Calculations with PBEsol, run in GPAW, gave the band gap and effective hole mass of 8 crystals that contain aluminium, which are listed in the table. Before these calculations, the structures were relaxed with PBE. Unlike the other columns, the mean atomic mass did not come from the calculations. It followed directly from the formula. As is usual for PBEsol, the calculated band gaps were likely smaller than measured ones.

```
crystal,band gap (eV),hole mass (mₑ),mean atomic mass (u)
YAlGaN3 (Cm),2.3,1.22,37.9
Al4SbAs2P (Amm2),0.6,0.22,51.3
AlGaBP3 (C222_1),1.1,0.31,33.4
AlGa4P5 (Imm2),1.5,0.22,46.1
Al4GaP5 (I-4),1.5,0.31,33.3
ScAlBi2O6 (P-6m2),1.1,1.42,58.6
BaTiAl2O6 (P4/mmm),0.4,1.79,33.5
CaLaAlO4 (I4mm),3.0,1.38,38.6
```

Of the crystals in the table, CaLaAlO4 had the largest band gap, at 3.0 eV, and BaTiAl2O6 the smallest band gap, at 0.4 eV. The band gap did not follow the effective hole mass in any clear way across these crystals.